### Calculated effective electron mass, maximum zone-centre phonon frequency without LO shift, minimum optical phonon frequency and formation energy of crystals that contain oxygen

Below you will find 7 crystals that contain oxygen. Their effective electron mass, maximum zone-centre phonon frequency without LO shift, minimum optical phonon frequency and formation energy were computed with PBE in VASP.

```
crystal	structure	electron mass (mₑ)	max. phonon at Γ, no LO shift (cm⁻¹)	min. optical phonon at Γ (cm⁻¹)	formation energy (eV/atom)
MgZnO2	R-3m	0.3	522	151.24	-2.0107
SiSnN2O	Cc	0.4	931	114.30	-0.9001
TaAlO4	Cmmm	0.8	821	94.23	-2.8855
CdSnO3	R32	0.1	601	73.99	-1.3842
Zr3GeO8	C2/m	0.6	752	61.10	-2.9125
Y2GaInO6	P-6m2	0.4	664	33.81	-2.6456
SiO2	Fd-3m	0.6	1177	-86.10	-2.8003
```

- If you compare pairs of crystals, the one with the higher formation energy mostly has the smaller effective electron mass.
- Not every pair follows this. For SiSnN2O the formation energy is -0.9001 eV/atom and the effective electron mass is 0.4 mₑ. For MgZnO2 they are -2.0107 eV/atom and 0.3 mₑ. So the higher formation energy here comes with the larger effective electron mass.
- Among these crystals, SiSnN2O has the highest formation energy (-0.9001 eV/atom) and Zr3GeO8 the lowest (-2.9125 eV/atom).

Negative values in this phonon table are the usual way of writing imaginary frequencies. If you see one, the structure is not stable as it stands.